Calculated lattice parameter a and basal-plane product of resistivity and mean free path of crystals of space group I4_1/amd

Using Quantum ESPRESSO 7.5 at the PBE level, we obtain the lattice parameter a and basal-plane product of resistivity and mean free path for 6 crystals of space group I4_1/amd. The table below summarizes them.

<table>
<tr><th>crystal</th><th>a (Å)</th><th>basal-plane product of resistivity and mean free path (×10⁻¹⁶ Ω m²)</th></tr>
<tr><td>TiAl</td><td>3.8561</td><td>26.6</td></tr>
<tr><td>NbAl</td><td>3.9408</td><td>18.3</td></tr>
<tr><td>Sn</td><td>5.9319</td><td>7.9</td></tr>
<tr><td>AlSb</td><td>4.0864</td><td>7.4</td></tr>
<tr><td>Si</td><td>4.8105</td><td>6.3</td></tr>
<tr><td>Al</td><td>5.2812</td><td>5.1</td></tr>
</table>

TiAl shows the largest basal-plane product of resistivity and mean free path in the table (26.6 ×10⁻¹⁶ Ω m²), while Al shows the smallest (5.1 ×10⁻¹⁶ Ω m²). Crystals with a larger basal-plane product of resistivity and mean free path mostly have a smaller lattice parameter a. Sn and Si depart from the trend. With a basal-plane product of resistivity and mean free path of 7.9 ×10⁻¹⁶ Ω m², Sn exceeds Si (6.3 ×10⁻¹⁶ Ω m²), yet the lattice parameter a of Sn, 5.9319 Å, is larger than that of Si, 4.8105 Å.